**Table of ionisation energy, band gap and electron affinity for films that contain nitrogen**

For 14 films that contain nitrogen we computed the ionisation energy, band gap and electron affinity at the HSEsol level in the unnamed plane-wave code. The results are given in the following table. The geometries come from an earlier relaxation with PBEsol.

```
crystal,crystal structure,film,ionisation energy (eV),band gap (eV),electron affinity (eV)
SiGeN2O(100),P2_1,9.6 Å,7.715,4.4,3.36
GaAlN2(11-20),R3m,4.7 Å,6.147,2.6,3.58
InN(10-10),wurtzite,6.1 Å,5.749,1.3,4.41
NaLi2Sc3N3Cl3(010),Cm,15.0 Å,5.588,3.9,1.74
Al2GaInN4(100),I-4,9.1 Å,5.319,1.1,4.18
YSc2In2N5(100),C2/m,18.7 Å,5.243,0.2,5.00
InAlN2(11-20),R-3m,6.2 Å,5.018,0.4,4.66
Ga4Sb2AsN(11-20),–,"8 Å, N at the surface",4.939,0.6,4.29
Sc4InN5(110),C2/m,12.1 Å,4.458,1.7,2.73
YSc2InN4(100),I-4m2,11.6 Å,4.257,1.9,2.33
YSc2N3(001),Immm,9.8 Å,4.186,1.0,3.19
Sc3AlN4(010),C2/m,7.7 Å,3.964,1.6,2.36
YScN2(010),C2/m,6.6 Å,3.517,1.9,1.62
Y3AlN4(11-20),R-3m,8.3 Å,3.383,1.4,1.99
```

- Crystals with a larger band gap tend to have a smaller electron affinity, though not in every case.
- The trend does not hold for SiGeN2O(100) and Y3AlN4(11-20). The band gap is 4.4 eV for SiGeN2O(100) and 1.4 eV for Y3AlN4(11-20), while the electron affinity is 3.36 eV for SiGeN2O(100), which is larger than the 1.99 eV of Y3AlN4(11-20).
- The largest band gap in the table belongs to SiGeN2O(100) (4.4 eV), and the smallest to YSc2In2N5(100) (0.2 eV).